The table contains 12 point defects in crystals that contain germanium. For each crystal it shows the distance to the site's neighbours and change in volume per atom, calculated with r2SCAN in the unnamed plane-wave code.

```
crystal,crystal structure,defect,mean distance to neighbours (Å),change in volume (%)
Si9Ge,Cm,5.56% B,2.06,-4.543
SiGe6Sn,R3m,"C-doped, cell of 32 atoms",2.13,-3.328
MgGeP2,I-42d,"Cu-doped, cell of 40 atoms",2.33,-1.630
Hf3Ge2,P4/mbm,"V-doped, cell of 30 atoms",2.71,-1.381
CdCu2GeSe4,I-42m,"P-doped, cell of 32 atoms",2.31,-0.896
SiGe,zinc blende,"H-doped, cell of 54 atoms",2.45,-0.798
GeSn,Imm2,10% In,2.71,-0.316
Si3Ge2Sn2C3,R3m,"Sb-doped, cell of 40 atoms",2.21,0.505
NiPtGe,Pmmn,12.5% Cu,2.66,0.685
ThGeSe,I4/mmm,"In-doped, cell of 30 atoms",3.06,0.934
Ti2Ta2Si3Ge,Pm,"In-doped, cell of 32 atoms",2.81,1.435
Co2Ni2Si7Ge,Fmm2,"In-doped, cell of 24 atoms",2.48,3.443
```

Among these crystals, the distance to the site's neighbours ranges from 2.06 Å for Si9Ge with 5.56% B to 3.06 Å for In-doped ThGeSe. The distance to the site's neighbours and the change in volume per atom tend to rise together: a larger distance to the site's neighbours usually goes with a larger change in volume per atom.

V-doped Hf3Ge2 and Sb-doped Si3Ge2Sn2C3 do not follow this tendency. V-doped Hf3Ge2 has the larger distance to the site's neighbours (2.71 Å against 2.21 Å), but its change in volume per atom is smaller (−1.381 % against 0.505 %). Likewise, GeSn with 10% In does not follow the tendency when set against In-doped Co2Ni2Si7Ge. With 2.71 Å, GeSn with 10% In has the larger distance to the site's neighbours, while In-doped Co2Ni2Si7Ge has 2.48 Å. The change in volume per atom of GeSn with 10% In, however, is smaller: −0.316 %, where In-doped Co2Ni2Si7Ge has 3.443 %. H-doped SiGe and In-doped Co2Ni2Si7Ge have nearly the same distance to the site's neighbours (2.45 Å and 2.48 Å), but clearly different changes in volume per atom (−0.798 % and 3.443 %). The mean distance to the site's neighbours is 2.36 Å for the 6 crystals that contain silicon and 2.63 Å for the crystals that do not.